## Formation energies of crystals of space group P-6 that contain nitrogen: calculated values

The following table holds the formation energies of 11 crystals of space group P-6 that contain nitrogen. The values come from calculations in GPAW with PBE. The calculations do not determine the mean atomic mass, which the formula gives.

| crystal | mean atomic mass (u) | formation energy (eV/atom) |
|---|---|---|
| Ta5NbN6 | 90 | -1.160 |
| HfNbN2 | 75 | -1.311 |
| Ta2WN3 | 98 | -0.732 |
| Hf3Ta2WN6 | 97 | -1.155 |
| TaNbN2 | 75 | -1.167 |
| TaNbCN | 75 | -0.708 |
| Si3Pb3N8 | 58 | 0.203 |
| Zr3Si3N8 | 34 | -1.048 |
| Hf3TaW2N6 | 97 | -1.011 |
| ZrTaN2 | 75 | -1.301 |
| Ti3Si3N8 | 24 | -1.066 |

In this set, the formation energy does not follow the mean atomic mass in any clear way. Of all entries, Si3Pb3N8 has the highest formation energy (0.203 eV/atom) and HfNbN2 the lowest formation energy (-1.311 eV/atom). For the 3 crystals that contain silicon, the mean formation energy is -0.637 eV/atom. The remaining entries average -1.068 eV/atom.